Crystals of space group Pnnm that contain selenium: mean nearest-neighbour distance and lattice parameter c

Listed below are 7 crystals of space group Pnnm that contain selenium together with their mean nearest-neighbour distance and lattice parameter c, as obtained from calculations with PBEsol in the unnamed plane-wave code.

| crystal | mean nearest-neighbour distance (Å) | c (Å) |
|---|---|---|
| FeSe2 | 2.328 | 3.5463 |
| GaSe | 2.451 | 3.8161 |
| AlSe | 2.435 | 3.7924 |
| PtSe2 | 2.522 | 3.8790 |
| InSe | 2.644 | 4.1297 |
| PdSe2 | 2.489 | 3.9107 |
| NiSe2 | 2.410 | 3.6315 |

Among the entries, InSe has the largest mean nearest-neighbour distance, at 2.644 Å, and FeSe2 has the smallest mean nearest-neighbour distance, at 2.328 Å. As a rule, though not without exceptions, a larger mean nearest-neighbour distance is accompanied by a larger lattice parameter c. The trend does not hold for all pairs. The mean nearest-neighbour distance of PtSe2 is larger than that of PdSe2 (2.522 Å against 2.489 Å), but its lattice parameter c is smaller (3.8790 Å against 3.9107 Å). The sequence NiSe2 2.410 Å, PdSe2 2.489 Å, PtSe2 2.522 Å follows one element down its group while the other elements stay the same. Over this sequence the mean nearest-neighbour distance goes up at each step.